# Selenium-doped crystals that contain iodine: gap between filled and empty levels and maximum atomic spin moment

For 10 selenium-doped crystals that contain iodine, gap between filled and empty levels and maximum atomic spin moment were computed with PBEsol, using VASP 6.6.1, and are collected below.

```json
[
  {"crystal": "Cs2PtIBr3", "crystal structure": "Amm2", "defect": "Se-doped, cell of 28 atoms", "gap between filled and empty levels (eV)": 0.10, "max. spin moment of an atom (μB)": 0.349},
  {"crystal": "TlAg2I3", "crystal structure": "Cmcm", "defect": "Se-doped, cell of 24 atoms", "gap between filled and empty levels (eV)": 0.19, "max. spin moment of an atom (μB)": 0.263},
  {"crystal": "NaI", "crystal structure": "rock salt", "defect": "Se-doped, cell of 32 atoms", "gap between filled and empty levels (eV)": 0.00, "max. spin moment of an atom (μB)": 0.408},
  {"crystal": "CsI", "crystal structure": "rock salt", "defect": "Se-doped, cell of 32 atoms", "gap between filled and empty levels (eV)": 0.00, "max. spin moment of an atom (μB)": 0.481},
  {"crystal": "LiI", "crystal structure": "wurtzite", "defect": "Se-doped, cell of 36 atoms", "gap between filled and empty levels (eV)": 0.36, "max. spin moment of an atom (μB)": 0.430},
  {"crystal": "CsI3", "crystal structure": "Pnma", "defect": "Se-doped, cell of 32 atoms", "gap between filled and empty levels (eV)": 0.30, "max. spin moment of an atom (μB)": 0.203},
  {"crystal": "CrH12IN4Cl2", "crystal structure": "C2/m", "defect": "Se-doped, cell of 40 atoms", "gap between filled and empty levels (eV)": 0.17, "max. spin moment of an atom (μB)": 2.839},
  {"crystal": "Ca3PI3", "crystal structure": "I4_132", "defect": "Se-doped, cell of 28 atoms", "gap between filled and empty levels (eV)": 0.00, "max. spin moment of an atom (μB)": 0.121},
  {"crystal": "RbKIBr", "crystal structure": "P4/mmm", "defect": "Se-doped, cell of 32 atoms", "gap between filled and empty levels (eV)": 0.17, "max. spin moment of an atom (μB)": 0.490},
  {"crystal": "Cs2IBr", "crystal structure": "I4/mmm", "defect": "Se-doped, −0.8% biaxial strain in the (001) plane, cell of 32 atoms", "gap between filled and empty levels (eV)": 0.00, "max. spin moment of an atom (μB)": 0.459}
]
```

No clear relation between gap between filled and empty levels and maximum atomic spin moment shows up in this table.